Calculated electron affinity, band gap and ionisation energy of films with (010) faces

This section reports the electron affinity, band gap and ionisation energy of 11 films with (010) faces. The values were calculated with VASP 6.6.1, using MS2. The crystal structures used here had previously been relaxed with PBEsol.

<table>
<tr><th>crystal</th><th>crystal structure</th><th>film</th><th>electron affinity (eV)</th><th>band gap (eV)</th><th>ionisation energy (eV)</th></tr>
<tr><td>SiGeO4(010)</td><td>Cmmm</td><td>6.1 Å</td><td>5.4</td><td>2.8</td><td>8.222</td></tr>
<tr><td>HfSiO4(010)</td><td>Cmmm</td><td>16.3 Å</td><td>5.6</td><td>1.6</td><td>7.223</td></tr>
<tr><td>B4PN3(010)</td><td>Cm</td><td>4.1 Å</td><td>4.3</td><td>2.0</td><td>6.258</td></tr>
<tr><td>Al2GaIn3As3P3(010)</td><td>Cm</td><td>6.1 Å</td><td>4.8</td><td>0.6</td><td>5.380</td></tr>
<tr><td>MgZnO2(010)</td><td>–</td><td>11 Å, Mg at the surface</td><td>3.4</td><td>1.8</td><td>5.160</td></tr>
<tr><td>SnS(010)</td><td>Pnma</td><td>6.0 Å</td><td>4.3</td><td>0.7</td><td>4.971</td></tr>
<tr><td>Si3GeC2(010)</td><td>Cc</td><td>10.1 Å</td><td>4.8</td><td>0.2</td><td>4.964</td></tr>
<tr><td>Si3Ge2Sn(010)</td><td>Imm2</td><td>8.1 Å, H-capped</td><td>3.5</td><td>1.2</td><td>4.694</td></tr>
<tr><td>SnPb5Se6(010)</td><td>C2/m</td><td>12.9 Å</td><td>3.7</td><td>0.6</td><td>4.346</td></tr>
<tr><td>Li2MnO2F(010)</td><td>Cc</td><td>4.4 Å</td><td>3.6</td><td>0.3</td><td>3.824</td></tr>
<tr><td>GePbSeS(010)</td><td>Pmn2_1</td><td>11.5 Å</td><td>2.8</td><td>0.8</td><td>3.555</td></tr>
</table>

Of the crystals listed, HfSiO4(010) has the largest electron affinity, 5.6 eV, and GePbSeS(010) has the smallest electron affinity, 2.8 eV. The ionisation energies roughly follow the electron affinities, with the higher ionisation energies found mostly among the crystals of larger electron affinity. Compare SnPb5Se6(010) and MgZnO2(010): the electron affinity is larger for SnPb5Se6(010) (3.7 eV against 3.4 eV), whereas the ionisation energy of SnPb5Se6(010) is lower (4.346 eV against 5.160 eV). This does not follow the tendency.